The table lists the ionisation energy, electron affinity and minimum direct gap of 9 sheets that contain sulfur, calculated with SCAN in GPAW. These calculations used structures relaxed in advance with PBE+D3(BJ).

| crystal | form | ionisation energy (eV) | electron affinity (eV) | minimum direct gap (eV) |
|---|---|---|---|---|
| SiS2 | single layer | 6.78 | 3.11 | 3.87 |
| WS2 | turned 180°, S over S | 5.75 | 3.95 | 1.98 |
| Cu2WS4 | 2 layers | 5.92 | 4.24 | 2.08 |
| MoS2 | single layer | 6.18 | 4.31 | 1.86 |
| PtS2 | 3 layers | 5.62 | 4.84 | 1.34 |
| ZrHfS4 | single layer | 6.71 | 5.29 | 1.46 |
| SnS2 | 2 layers | 7.05 | 5.32 | 1.96 |
| ZrS2 | turned 180°, S over S | 6.75 | 5.44 | 1.98 |
| HfTiS4 | 2 layers | 6.33 | 5.76 | 0.60 |

The largest and smallest values of the minimum direct gap are those of SiS2 (3.87 eV) and HfTiS4 (0.60 eV). The electron affinity tends to fall as the minimum direct gap rises across the table. ZrS2 departs from this tendency: its minimum direct gap is larger than that of PtS2 (1.98 eV against 1.34 eV), yet its electron affinity is larger (5.44 eV against 4.84 eV). WS2 and SnS2 have nearly the same minimum direct gap (1.98 eV and 1.96 eV) but clearly different values of electron affinity (3.95 eV and 5.32 eV).